Calculated formation energy and minimum direct gap of crystals that contain caesium

Calculated with PBEsol in VASP, the formation energy and minimum direct gap of 8 crystals that contain caesium are collected in the table below. From the formula alone follows the mean atomic mass, which is therefore not a calculated quantity.

| crystal | structure | formation energy (eV/atom) | mean atomic mass (u) | minimum direct gap (eV) |
|---|---|---|---|---|
| Cs4GeSnBr12 | R-3m | -1.356 | 93.4 | 1.0 |
| CsK2Sb | Heusler | -0.416 | 83.2 | 1.0 |
| CsMg4P3 | P4/mmm | -0.659 | 40.4 | 1.3 |
| Cs4ZrHfI12 | R-3m | -1.468 | 129.1 | 1.7 |
| CsRbH2 | P4/mmm | -0.160 | 55.1 | 2.7 |
| Cs3ScBr6 | Fm-3m | -1.902 | 92.3 | 3.4 |
| CsSrCl3 | Cm | -2.328 | 65.4 | 5.2 |
| CsLi2Cl3 | Cmcm | -1.908 | 42.2 | 5.4 |

Taken over the whole table, a lower formation energy is mostly found together with a larger minimum direct gap. Compare CsRbH2 and Cs4GeSnBr12. Although the minimum direct gap of CsRbH2 is larger (2.7 eV against 1.0 eV), its formation energy (-0.160 eV/atom) is higher than the -1.356 eV/atom of Cs4GeSnBr12.